### Calculated values: elastic constant C33 and volume per atom of crystals that contain arsenic

The table below lists the elastic constant C33 and volume per atom of 17 crystals that contain arsenic, calculated with PBEsol in VASP 6.6.1. Unlike the other columns, the mean atomic mass is derived from the formula rather than from the calculations.

```
crystal              C33 (GPa)  mean atomic mass (u)  volume per atom (Å³)
BaCuAs (P-6m2)              99                    92                 24.12
Ga4In2Sb3As3 (P3m1)        108                    92                 27.48
In2AsP (I-42d)              86                    84                 26.75
AlIn4As2P3 (R3m)           124                    73                 25.42
Ga4SbAs2P (P3m1)           144                    73                 23.43
AlIn5As3N3 (P3m1)          160                    72                 20.42
ZnGeAs2 (I-42d)            104                    72                 22.43
Al2Ga3SbAs4 (R3m)          132                    68                 23.94
Ga2AsP (I-42d)             122                    61                 21.32
Al3SbAs2 (I-4m2)            95                    59                 24.95
Ga4AsP3 (R3m)              167                    56                 20.70
AgAsN2 (I-42d)             176                    53                 12.73
AlAs (NiAs type)           155                    51                 18.05
K3As (P6_3/mmc)             32                    48                 36.55
CaMg2As2 (P-3m1)            88                    48                 22.95
InB2AsP2 (P3m1)            242                    46                 16.12
MnNiAs2O6 (R3m)            139                    36                 11.80
```

Crystals with a larger volume per atom generally have a lower elastic constant C33. The tendency does not hold for AlIn4As2P3 and CaMg2As2: AlIn4As2P3 has the larger volume per atom of the two, 25.42 Å³ against 22.95 Å³, but its elastic constant C33, 124 GPa, is higher than that of CaMg2As2, 88 GPa. From calculations alone, it cannot be told whether all of these crystals can be made, and a number of them exist only on paper.